# Crystals that contain lead: band gaps

GPAW calculations at the GLLB-SC level gave the band gaps of 16 crystals that contain lead shown in the table. The calculations used crystal structures relaxed with PBEsol. Values of the mean atomic mass follow from the composition and were not obtained from the calculations.

| crystal | structure | mean atomic mass (u) | band gap (eV) |
|---|---|---|---|
| Cd2Pb2SeS3 | P3m1 | 101.8 | 2.4 |
| BaPbC2S2N2Cl2 | Pm | 53.2 | 4.7 |
| SrZrTiPbO6 | P4mm | 53.0 | 3.7 |
| PbTiO3 | P4mm | 60.6 | 3.1 |
| HfTiPb2O6 | I4/m | 73.7 | 3.9 |
| HgPb4SeS4 | Cm | 123.7 | 1.1 |
| Pb3TeSeS | P3m1 | 143.4 | 1.0 |
| SrTi2PbO6 | I4mm | 48.7 | 3.5 |
| SrPb3Se4 | Pm-3m | 128.1 | 1.0 |
| Pb2SeS | P4/nmm | 131.4 | 0.8 |
| CsPbIBr2 | P4/mmm | 125.4 | 2.4 |
| BeCd2PbSe4 | Pmm2 | 94.6 | 1.6 |
| SnPbTeS | R3m | 121.4 | 0.4 |
| Ti2SnPbO6 | P4/mmm | 51.8 | 2.4 |
| CaTi2PbO6 | P4/mmm | 43.9 | 3.0 |
| SrTi2PbO6 | P4mm | 48.7 | 3.6 |

BaPbC2S2N2Cl2 has the largest band gap (4.7 eV) and SnPbTeS the smallest (0.4 eV). The band gap and the mean atomic mass tend to change in opposite directions: crystals with a larger band gap mostly have a lower mean atomic mass. The trend is broken by BaPbC2S2N2Cl2 and CaTi2PbO6. With 4.7 eV, BaPbC2S2N2Cl2 has a larger band gap than CaTi2PbO6 with 3.0 eV, but the mean atomic mass of BaPbC2S2N2Cl2 (53.2 u) is higher than that of CaTi2PbO6 (43.9 u).